Crystals that contain aluminium: minimum direct gap and formation energy

Below are minimum direct gap and formation energy for 16 crystals that contain aluminium. The values come from PBEsol calculations run in GPAW 26.7.0. Unlike the other columns, the mean atomic mass needs no calculation. The formula fixes it.

```
crystal	structure	mean atomic mass (u)	minimum direct gap (eV)	formation energy (eV/atom)
Sc3AlO6	R3	25.8	4.489	-3.440
Al3BN4	P3m1	18.5	4.263	-1.171
AlGa2N3	I-4m2	34.7	2.270	-0.822
Al2GaInO6	P-6m2	33.5	1.979	-2.058
SrTiAl2O6	I-42m	28.5	1.676	-2.869
Sc3AlInN5	Cm	34.7	1.536	-1.394
Ti2AlAuO6	Pmm2	41.6	1.412	-2.243
NaAlHg2S4	I-42m	72.4	1.103	-0.710
Y2Sc2AlN5	C2/m	36.5	1.007	-1.701
Al6SbAsP4	Cm	40.2	0.998	-0.453
Al6Sb5As	Cm	70.5	0.913	-0.165
AlIn5P6	Cm	65.6	0.895	-0.274
Ba2NbAlO6	P4/mmm	49.1	0.755	-2.980
AlInAu2S4	P222_1	83.0	0.734	-0.447
AlIn3As4	P-43m	83.9	0.222	-0.253
Al2Ga2InAs5	R3m	68.3	0.221	-0.319
```

The table shows a tendency: a larger minimum direct gap goes mostly with a lower mean atomic mass. The tendency does not always hold. For NaAlHg2S4, the minimum direct gap is larger than for Ba2NbAlO6 (1.103 eV against 0.755 eV), and still its mean atomic mass is higher (72.4 u against 49.1 u).

Split the table into the 4 crystals that contain arsenic and the rest. The mean minimum direct gap is 0.589 eV in the first group and 1.843 eV in the second. Of all entries, Sc3AlO6 shows the largest minimum direct gap (4.489 eV) and Al2Ga2InAs5 the smallest (0.221 eV). Calculations of this kind do not show whether all these crystals can be made. Some exist only on paper.